**Computed gap between filled and empty levels and maximum atomic spin moment for point defects in crystals that contain titanium**

The 8 point defects in crystals that contain titanium in the table below were treated with PBEsol in the unnamed code, and their calculated gap between filled and empty levels and maximum atomic spin moment are listed.

| crystal | crystal structure | defect | gap between filled and empty levels (eV) | max. spin moment of an atom (μB) |
|---|---|---|---|---|
| TiSi2O6 | C222 | Yb-doped, cell of 36 atoms | 0.000 | 1.0 |
| ZrTiPb2O6 | Pmm2 | In-doped, cell of 40 atoms | 0.235 | 0.1 |
| TiNiBi2S6 | R3 | Hg-doped, cell of 40 atoms | 0.000 | 1.0 |
| TiO2 | Pbcn | P-doped, cell of 24 atoms | 0.024 | 0.2 |
| HfTiO4 | P2_1/m | N-doped, cell of 48 atoms | 0.774 | 0.5 |
| TiNi4GeO8 | F-43m | 12.5% N | 0.000 | 1.5 |
| MgTi2O5 | Cmcm | V-doped, cell of 48 atoms | 0.476 | 0.7 |
| SrTiO3 | cubic perovskite | 7.14% Gd | 0.000 | 6.7 |

A larger maximum atomic spin moment is, on the whole, accompanied by a smaller gap between filled and empty levels. The comparison of N-doped HfTiO4 with In-doped ZrTiPb2O6 runs counter to this trend. Although N-doped HfTiO4 has the larger maximum atomic spin moment of the two (0.5 μB against 0.1 μB), its gap between filled and empty levels is larger (0.774 eV against 0.235 eV).